Calculations with LDA (VWN) in FLEUR supply the band gaps of the 12 crystals of space group P-4m2 gathered in the following table. Before these calculations, the structures were relaxed with another method, r2SCAN. Unlike the other columns, the mean atomic mass comes from the formula, not from the calculations.

<table>
<tr><th>crystal</th><th>mean atomic mass (u)</th><th>band gap (eV)</th></tr>
<tr><td>HfSiC2</td><td>57.6</td><td>0.00</td></tr>
<tr><td>Ga2BiAs</td><td>105.8</td><td>0.00</td></tr>
<tr><td>InBP2</td><td>46.9</td><td>0.00</td></tr>
<tr><td>ZnGaN2</td><td>40.8</td><td>0.00</td></tr>
<tr><td>In2AsP</td><td>83.9</td><td>0.00</td></tr>
<tr><td>Cd2TeS</td><td>96.1</td><td>0.25</td></tr>
<tr><td>Cd2SeS</td><td>84.0</td><td>0.49</td></tr>
<tr><td>B2SbP</td><td>43.6</td><td>0.57</td></tr>
<tr><td>GaAlAs2</td><td>61.6</td><td>0.88</td></tr>
<tr><td>ScInN2</td><td>46.9</td><td>1.22</td></tr>
<tr><td>GeSiC2</td><td>31.2</td><td>1.45</td></tr>
<tr><td>Be4Te3Se</td><td>62.2</td><td>1.82</td></tr>
</table>

Here the band gap and the mean atomic mass appear to vary independently of each other. As a rule, LDA (VWN) gives band gaps that are smaller than measured ones.